# Minimum direct gap and ionisation energy for a set of single layers

This table holds calculated minimum direct gap and ionisation energy for 8 single layers. The method is HSEsol, the program VASP. These calculations use structures previously relaxed with r2SCAN+D3(BJ).

```
crystal	minimum direct gap (eV)	ionisation energy (eV)
V2O5	3.93	9.9
CdBr2	4.47	8.1
ScHO2	5.34	6.3
In2TeSe	2.15	6.1
As	2.80	5.9
Bi2Te2S	1.69	5.9
Bi2Te2Se	1.62	5.9
Sb2Te3	1.21	5.3
```

The ionisation energy is highest for V2O5 and lowest for Sb2Te3, at 9.9 eV and 5.3 eV. As a rule, where the ionisation energy is higher, the minimum direct gap is larger too. Exceptions exist. For V2O5, the ionisation energy is 9.9 eV and the minimum direct gap 3.93 eV, for ScHO2 they are 6.3 eV and 5.34 eV, so the ionisation energy of V2O5 is higher while its minimum direct gap is smaller. The mean ionisation energy is 5.8 eV among the 4 crystals that contain tellurium and 7.5 eV among the rest.